**Computed effective electron mass and band gap across a set of crystals of space group P-4m2**

All values of effective electron mass and band gap in this table come from r2SCAN calculations performed with VASP 6.6.1 on 8 crystals of space group P-4m2.

\begin{tabular}{lrr}
\hline
crystal & electron mass (mₑ) & band gap (eV) \\
\hline
AlInAs2 & 0.086 & 1.197 \\
HfSi3O8 & 0.670 & 5.248 \\
AlB3N4 & 0.460 & 3.919 \\
ZrGeO4 & 0.295 & 1.651 \\
NaIn3P2Te2 & 0.121 & 0.739 \\
Mg2TeS & 0.286 & 2.185 \\
AlGaIn2Sb4 & 0.033 & 0.428 \\
Cd2TeS & 0.109 & 0.920 \\
\hline
\end{tabular}

Moving to entries with a larger band gap, one usually finds that the effective electron mass is larger as well. An exception is AlInAs2: its band gap (1.197 eV) is larger than that of NaIn3P2Te2 (0.739 eV), yet its effective electron mass, 0.086 mₑ, is smaller than that of NaIn3P2Te2 (0.121 mₑ). On average, crystals that contain indium (3 of them) show a band gap of 0.788 eV, and the others one of 2.785 eV.